Volume per atom and minimum direct gap: results for crystals of three elements

This table covers 11 crystals of three elements. Listed are volume per atom and minimum direct gap, calculated at the rSCAN level with VASP.

```
crystal,structure,volume per atom (Å³),minimum direct gap (eV)
HfSi3O8,Cmmm,8.88,4.0
MgAl2C2,P-3m1,11.29,3.4
MgCdO2,P4/mmm,11.58,2.7
BaTiO3,cubic perovskite,12.83,2.3
CaCdO2,P4/mmm,13.43,1.8
CaGeO3,R-3c,14.33,3.4
Ge2SnO6,C2,14.66,3.4
B2SbAs,P-4m2,15.86,1.0
Al2AsP,R3m,21.60,2.6
CaPbS2,R-3m,24.84,2.1
Pb4Se3S,Pm-3m,28.60,0.5
```

In most pairs of crystals, the one with the larger volume per atom has the smaller minimum direct gap. Ge2SnO6 and BaTiO3 do not fit this pattern. Volume per atom is larger for Ge2SnO6 (14.66 Å³ against 12.83 Å³), while its minimum direct gap is larger (3.4 eV against 2.3 eV). The 6 entries that contain oxygen have an average minimum direct gap of 2.9 eV, compared with 1.9 eV for all other entries.